For 6 crystals of space group Im-3m that contain oxygen, the lattice parameter a and band gap given here were calculated with PBE, using Quantum ESPRESSO 7.5.

| crystal | a (Å) | band gap (eV) |
|---|---|---|
| LaY3Al4O12 | 7.49 | 3.0 |
| Sr4Zr3TiO12 | 8.23 | 2.7 |
| Sr4ZrTi3O12 | 8.00 | 2.1 |
| BaCa3Ti4O12 | 7.84 | 1.8 |
| Ba3CaTi4O12 | 7.99 | 1.8 |
| Re3MoO12 | 7.58 | 0.0 |

In this table, the band gap and the lattice parameter a show no clear relation to each other. The lattice parameter a ranges from 7.49 Å for LaY3Al4O12 to 8.23 Å for Sr4Zr3TiO12.

The band gaps given by PBE are as a rule smaller than measured band gaps. These results do not establish that every crystal listed can be made. Some of them are known only from calculations.